Each row is one of 6 crystals that contain molybdenum, and the columns give its formation energy and density as calculated with GAM using VASP 6.6.1.

```
crystal            formation energy (eV/atom)  density (g/cm³)
TiMoN (Imma)                          -0.3460              7.2
VMoN (Imma)                           -0.1482              7.9
Nb2MoCN2 (I4/mmm)                     -0.0220              8.1
CuRuMo2 (Cmmm)                         0.2282             10.3
WMoN (Imma)                            0.2816             13.4
Pt2Mo (I4/mmm)                        -0.0828             17.1
```

As a rule, the higher the formation energy, the higher the density, though not without exceptions. Not every pair follows this. For CuRuMo2 and Pt2Mo the formation energy is 0.2282 eV/atom and -0.0828 eV/atom, and the density is 10.3 g/cm³ and 17.1 g/cm³, so CuRuMo2 has the higher formation energy but the lower density. Pt2Mo has the highest density, 17.1 g/cm³, and TiMoN the lowest, 7.2 g/cm³.